For 6 crystals of space group Cmcm that contain oxygen, we calculated the net spin moment per atom and band gap. The calculations used PBE and were carried out in CP2K. The crystal structures were relaxed beforehand with PBEsol. The calculations did not produce the mean atomic mass. It follows from the formula of each crystal.

```
crystal  net moment per atom (μB)  band gap (eV)  mean atomic mass (u)
SrFeTeO                     0.784           0.00                  71.8
CuSeO4                      0.167           0.23                  34.4
MnSeO4                      0.833           0.19                  33.0
CaFe2O4                     1.164           0.00                  30.8
SrMnTeO                     0.934           0.00                  71.5
CuSO4                       0.167           0.71                  26.6
```

There is a clear tendency here. The band gap is usually smaller when the net spin moment per atom is larger. MnSeO4 and SrFeTeO go against this tendency. MnSeO4 has the larger net spin moment per atom, 0.833 μB against 0.784 μB. Yet its band gap is larger, 0.19 eV against 0.00 eV.